This entry lists 7 crystals that contain oxygen together with their elastic constant C33, elastic constant C44 and transverse speed of sound, which I obtained from PBEsol calculations in VASP. Whether all of these crystals can be made is not something these calculations show. Some of them have only been proposed on paper.

```json
[
  {"crystal": "MgCdO2 (P-4m2)", "C33 (GPa)": 135, "C44 (GPa)": 44.8, "transverse speed of sound (km/s)": 2.39},
  {"crystal": "Bi2O3 (P-3m1)", "C33 (GPa)": 142, "C44 (GPa)": 51.2, "transverse speed of sound (km/s)": 1.87},
  {"crystal": "LiBiO3 (R3c)", "C33 (GPa)": 173, "C44 (GPa)": 80.0, "transverse speed of sound (km/s)": 2.97},
  {"crystal": "AlGaIn2O6 (R-3)", "C33 (GPa)": 211, "C44 (GPa)": 73.2, "transverse speed of sound (km/s)": 3.61},
  {"crystal": "Sr2NbAlO6 (P4/mmm)", "C33 (GPa)": 290, "C44 (GPa)": 110.5, "transverse speed of sound (km/s)": 4.59},
  {"crystal": "Mg2GeO4 (P-3m1)", "C33 (GPa)": 326, "C44 (GPa)": 63.8, "transverse speed of sound (km/s)": 4.00},
  {"crystal": "BaSr2Hf3O9 (P4/mmm)", "C33 (GPa)": 367, "C44 (GPa)": 85.5, "transverse speed of sound (km/s)": 3.66}
]
```

The elastic constant C44 ranges from 44.8 GPa for MgCdO2 to 110.5 GPa for Sr2NbAlO6. There is a tendency for the transverse speed of sound to be higher in crystals whose elastic constant C44 is higher, but it does not hold for every pair. LiBiO3 does not fit this: its elastic constant C44 is higher than that of Mg2GeO4 (80.0 GPa against 63.8 GPa), yet its transverse speed of sound is lower (2.97 km/s against 4.00 km/s).